The minimum optical phonon frequency, band gap and maximum zone-centre phonon frequency without LO shift given here for 7 crystals of space group Amm2 came from PBEsol calculations run in CP2K 2026.2. The mean atomic mass in the table was not a result of the calculations but followed from the formula.

| crystal | min. optical phonon at Γ (cm⁻¹) | band gap (eV) | max. phonon at Γ, no LO shift (cm⁻¹) | mean atomic mass (u) |
|---|---|---|---|---|
| ZrGeO3 | -209.2 | 2.4 | 616 | 42.4 |
| HfGeO4 | 21.5 | 4.4 | 963 | 52.5 |
| GaIn3P4 | -140.5 | 0.4 | 341 | 67.3 |
| Al2GaInSbAs3 | -71.7 | 0.3 | 350 | 73.1 |
| BaCdSi2 | 63.2 | 0.0 | 365 | 76.5 |
| K4Ag2BiAs | 49.2 | 1.0 | 210 | 82.0 |
| BaCdPb2 | 33.4 | 0.0 | 109 | 166.0 |

Of all entries, BaCdSi2 had the highest minimum optical phonon frequency, at 63.2 cm⁻¹, and ZrGeO3 the lowest, at -209.2 cm⁻¹. Where the minimum optical phonon frequency was higher, the mean atomic mass was mostly higher too. Not every pair followed it. BaCdSi2 had a higher minimum optical phonon frequency than BaCdPb2 (63.2 cm⁻¹ against 33.4 cm⁻¹), but a mean atomic mass of 76.5 u, which was lower than the 166.0 u of BaCdPb2. Since the band gaps were calculated with PBEsol, they are usually smaller than measured ones. Imaginary phonon frequencies were listed in the table as negative numbers. Where one appeared, the structure was not stable in the form given.